### Formation energy, mean nearest-neighbour distance and density of crystals that contain hafnium

This section reports the formation energy, mean nearest-neighbour distance and density of 9 crystals that contain hafnium. The values were computed at the PBE level using Quantum ESPRESSO.

| crystal | structure | formation energy (eV/atom) | mean nearest-neighbour distance (Å) | density (g/cm³) |
|---|---|---|---|---|
| Hf12CoAgBi4 | P-62m | −0.182 | 2.833 | 13.1 |
| Zr5HfTi4Si6 | Amm2 | −0.854 | 2.700 | 5.9 |
| Hf3Ni2Si3 | Cmcm | −0.868 | 2.460 | 10.0 |
| ZrHf5N6 | C2/m | −1.718 | 2.261 | 12.5 |
| BaSr2Hf4PbO12 | I4/mmm | −3.150 | 2.246 | 8.2 |
| La2Hf2O7 | Fd-3m | −3.582 | 2.169 | 7.8 |
| CaHfTiPbO6 | P-42_1m | −2.814 | 2.111 | 7.4 |
| Mg2HfB6 | R-3m | −0.357 | 2.015 | 5.5 |
| Hf2SiSnO8 | Pmm2 | −2.595 | 1.804 | 3.3 |

The mean nearest-neighbour distance ranges from 1.804 Å for Hf2SiSnO8 to 2.833 Å for Hf12CoAgBi4. The table shows a tendency for the density to grow as the mean nearest-neighbour distance grows.

The tendency does not hold for Zr5HfTi4Si6 and BaSr2Hf4PbO12. Of the two, Zr5HfTi4Si6 has the larger mean nearest-neighbour distance, at 2.700 Å compared with 2.246 Å. Its density, however, is lower: 5.9 g/cm³ compared with 8.2 g/cm³. With mean nearest-neighbour distances of 2.261 Å and 2.246 Å, ZrHf5N6 and BaSr2Hf4PbO12 are close in mean nearest-neighbour distance. In density they are far apart, at 12.5 g/cm³ and 8.2 g/cm³.